## Mean nearest-neighbour distances of crystals of space group P-43m that contain sulfur

Below are calculated mean nearest-neighbour distances for 7 crystals of space group P-43m that contain sulfur. Method: MACE-MPA-0+D3(BJ), program: MACE. The mean atomic mass is simply taken from each formula and isn't part of the calculated results.

```
crystal  mean nearest-neighbour distance (Å)  mean atomic mass (u)
Zn3CdS4                               2.3642                  54.6
Cd4Te3S                               2.6678                 108.1
Zn4Te3S                               2.4809                  84.5
NbCu3S4                               2.3324                  51.5
VCu3S4                                2.2449                  46.2
Zn4TeS3                               2.3925                  60.7
Cd4TeS3                               2.5918                  84.2
```

Cd4Te3S has the largest mean nearest-neighbour distance in the table at 2.6678 Å, and VCu3S4 the smallest at 2.2449 Å. As a rule, though with exceptions, the mean nearest-neighbour distance is larger where the mean atomic mass is higher. Zn4Te3S and Cd4TeS3 go against this. Zn4Te3S has the higher mean atomic mass of the two (84.5 u against 84.2 u), yet its mean nearest-neighbour distance is smaller: 2.4809 Å against 2.5918 Å.